Computed elastic constant C33, minimum optical phonon frequency and elastic constant C11 of crystals of four elements

Using MACE-MPA-0 in MACE, we calculated the elastic constant C33, minimum optical phonon frequency and elastic constant C11 of 13 crystals of four elements, which the table below summarizes.

| crystal | C33 (GPa) | min. optical phonon at Γ (cm⁻¹) | C11 (GPa) |
|---|---|---|---|
| Ga3InB4O12 (R32) | 233 | 86.63 | 352 |
| TiNbAsC (P4/mmm) | 416 | -221.49 | 315 |
| Ba2NbAlO6 (P4/mmm) | 194 | 61.01 | 272 |
| NbVCS (R3m) | 234 | 118.27 | 237 |
| Al7Rh3WMo (P312) | 271 | 66.41 | 237 |
| ScTi2BiO6 (R3) | 188 | 80.43 | 224 |
| LuNiPtSi2 (I4mm) | 182 | 85.18 | 192 |
| InAgAuPd3 (P3m1) | 223 | 61.82 | 192 |
| Mn2CoSnO6 (R3) | 206 | 115.02 | 179 |
| HfIn2CdO6 (P-6m2) | 70 | -170.26 | 155 |
| InNi2AgSb (P3m1) | 158 | 77.86 | 147 |
| Ba2MnSnO6 (P-3m1) | 196 | 39.53 | 122 |
| Sc2PbB2O7 (R32) | 148 | 41.44 | 96 |

Ga3InB4O12 has the highest elastic constant C11 in the table, and Sc2PbB2O7 has the lowest elastic constant C11. The elastic constant C11 mostly increases together with the elastic constant C33. Compared with Ba2NbAlO6, InAgAuPd3 has a higher elastic constant C33 (223 GPa against 194 GPa) but a lower elastic constant C11 (192 GPa against 272 GPa), contrary to the trend. Although their elastic constant C33 is almost equal, at 233 GPa for Ga3InB4O12 and 234 GPa for NbVCS, the two differ clearly in elastic constant C11: 352 GPa against 237 GPa. The mean elastic constant C11 is 275 GPa among the 3 crystals that contain niobium and 190 GPa among the rest. Any negative frequency in the phonon table corresponds to an imaginary mode. Such a mode means that the structure is not stable as given.